Using ABINIT with PW91, the density of states near the Fermi level and Fermi velocity of 11 crystals that contain tungsten were calculated, and they are listed in the following table. The calculations used crystal structures that had been relaxed beforehand with PBE. The column for mean atomic mass follows from the formula of each crystal and does not depend on the calculations.

| crystal | DOS within 0.2 eV of the Fermi level (states/eV per atom) | mean atomic mass (u) | mean Fermi velocity (×10⁵ m/s) |
|---|---|---|---|
| VW (R-3m) | 1.11 | 117 | 4.5 |
| TiW (R-3m) | 1.51 | 116 | 3.7 |
| TiWCN (R3m) | 0.34 | 64 | 6.1 |
| WMo (Cmmm) | 0.55 | 140 | 7.6 |
| WMo2 (Fmmm) | 0.55 | 125 | 7.6 |
| TiW (P4/mmm) | 1.20 | 116 | 3.9 |
| TaW (Cmmm) | 0.75 | 182 | 6.4 |
| TiW (Cmmm) | 1.42 | 116 | 4.0 |
| TiW (CsCl type) | 1.69 | 116 | 4.4 |
| VW (Cmmm) | 0.91 | 117 | 4.9 |
| VW (CsCl type) | 0.78 | 117 | 5.8 |

The density of states near the Fermi level ranges from 0.34 states/eV per atom for TiWCN to 1.69 states/eV per atom for TiW (CsCl type). The density of states near the Fermi level and the Fermi velocity tend to move in opposite directions: a higher density of states near the Fermi level usually goes with a lower Fermi velocity. An exception is TiW (CsCl type), whose density of states near the Fermi level of 1.69 states/eV per atom is higher than that of TiW (P4/mmm) (1.20 states/eV per atom), while its Fermi velocity, 4.4 ×10⁵ m/s, is higher than that of TiW (P4/mmm), 3.9 ×10⁵ m/s. Taking the 5 crystals that contain titanium separately, their mean density of states near the Fermi level is 1.23 states/eV per atom, compared with 0.78 states/eV per atom for the remaining crystals.